### Calculated mean nearest-neighbour distance, density and formation energy of crystals that contain mercury

The mean nearest-neighbour distance, density and formation energy in this table belong to 11 crystals that contain mercury and result from calculations with r2SCAN in GPAW 26.7.0. You do not need a calculation for the mean atomic mass, since the formula already gives it.

```
crystal       structure  mean nearest-neighbour distance (Å)  density (g/cm³)  mean atomic mass (u)  formation energy (eV/atom)
CsHgIBr2         P4/mmm                               3.0992             5.39                   124                       -1.22
Zn3HgS4            P3m1                               2.3501             5.20                    66                       -0.79
Li2HgSiTeSe3         Cc                               2.4243             4.83                    76                       -0.76
Li2HgSiTeSe3         P1                               2.4331             4.82                    76                       -0.75
Zn3HgTe2S2         P3m1                               2.4720             5.86                    90                       -0.54
Cd3HgTe2S2         P3m1                               2.6295             5.91                   107                       -0.54
SrHg2As2          P-3m1                               2.8134             8.02                   128                       -0.53
AlHgSbS             R3m                               2.4663             5.69                    95                       -0.40
NaHgSb           P4/nmm                               3.0576             6.86                   115                       -0.28
NaHg          CsCl type                               3.1939             7.40                   112                       -0.25
Hg2GeSnP4           I-4                               2.4251             6.19                    90                       -0.02
```

Hg2GeSnP4 has the highest formation energy in the table, -0.02 eV/atom, and CsHgIBr2 has the lowest, -1.22 eV/atom. Sort the table by formation energy, and the density mostly increases along with it.

Li2HgSiTeSe3 (P1) does not fit this tendency: its formation energy is higher than that of CsHgIBr2 (-0.75 eV/atom against -1.22 eV/atom), yet its density is lower, 4.82 g/cm³ against 5.39 g/cm³. A similar formation energy does not guarantee a similar density: Cd3HgTe2S2 and SrHg2As2 have -0.54 eV/atom and -0.53 eV/atom, but 5.91 g/cm³ and 8.02 g/cm³.